## Calculated effective electron mass and mean nearest-neighbour distance of crystals of four elements

The following table reports calculated effective electron mass and mean nearest-neighbour distance for 8 crystals of four elements, obtained with rev-vdW-DF2 in Quantum ESPRESSO. The mean atomic mass is included for reference and is fixed by the formula, independent of the calculations.

```
crystal    structure  electron mass (mₑ)  mean nearest-neighbour distance (Å)  mean atomic mass (u)
GeBiSbTe4        R3m               0.093                               3.0279                   131
Pb4Te2SeS         Pm               0.152                               3.0287                   149
GeSnSeS       P2_1/m               0.215                               2.5605                    76
GePbSeS           Pm               0.356                               2.7247                    98
SnPbI2Br2         Pm               0.409                               3.0962                   123
AuBiNF          P3m1               0.414                               2.2085                   110
ZrPbCO          P3m1               0.643                               2.1824                    82
CuBiNF          P3m1               0.745                               2.0410                    76
```

- With an effective electron mass of 0.745 mₑ, CuBiNF stands at the upper end of the range, while GeBiSbTe4, at 0.093 mₑ, marks the lower end.
- A larger mean nearest-neighbour distance is, for most of the crystals, accompanied by a smaller effective electron mass.
- For SnPbI2Br2 and GeBiSbTe4 the trend is reversed: SnPbI2Br2 has the larger mean nearest-neighbour distance of the two (3.0962 Å against 3.0279 Å), while its effective electron mass is larger (0.409 mₑ against 0.093 mₑ).
- A mean effective electron mass of 0.221 mₑ is found for the 3 crystals that contain germanium, and one of 0.473 mₑ for all others.